## A computational survey of band gaps in crystals of space group I-42m that contain oxygen

The band gaps of 15 crystals of space group I-42m that contain oxygen were determined by r2SCAN calculations in VASP and are presented below. All calculations were performed on structures previously relaxed at the PBE level. The mean atomic mass requires no calculation and is obtained from the chemical formula.

| crystal | band gap (eV) | mean atomic mass (u) |
|---|---|---|
| CaTa2PbO6 | 0.00 | 70.5 |
| TlAg2AsO4 | 1.93 | 69.9 |
| BaSn2PbO6 | 1.69 | 67.8 |
| Hf3SnO8 | 4.15 | 65.2 |
| BaRu2PbO6 | 0.00 | 64.3 |
| ZrHf3O8 | 4.98 | 62.9 |
| CrBi2O6 | 2.66 | 62.9 |
| SrZr2PbO6 | 3.85 | 57.3 |
| CaRu2PbO6 | 0.00 | 54.5 |
| BaSrZr2O6 | 3.97 | 50.3 |
| AgIO4 | 0.54 | 49.8 |
| SrCaZr2O6 | 4.29 | 40.6 |
| LiLaTi2O6 | 2.50 | 33.8 |
| Na2InAgH4O4 | 0.75 | 28.1 |
| Na3NbO8 | 3.27 | 24.2 |

The present results reveal no clear association between band gap and mean atomic mass. The mean band gap is 4.27 eV for the 4 crystals that contain zirconium and 1.59 eV for all others.

These results do not show that every crystal considered can be synthesised. Several of the structures are hypothetical.